The table holds calculated band gap and Poisson's ratio. It covers 8 crystals of space group P1. The calculations used PBEsol in the unnamed plane-wave code.

```
crystal        band gap (eV)  Poisson's ratio
YSc2In2N5                1.4            0.255
MgZnCd2Te3Se             1.0            0.341
MgZnCd2Te2Se2            1.0            0.344
AlGa4InAs3P3             0.9            0.258
Zn6Te2Se3S               0.4            0.291
Ga3In2AsN4               0.2            0.292
InAgTeSe                 0.0            0.335
HfTi3Se8                 0.0            0.292
```

MgZnCd2Te2Se2 has the highest Poisson's ratio in the table, 0.344. YSc2In2N5 has the lowest Poisson's ratio, 0.255. There is no clear link between the band gap and the Poisson's ratio in these data. Crystals that contain tellurium: 4 entries, mean Poisson's ratio 0.328. All others: mean Poisson's ratio 0.274.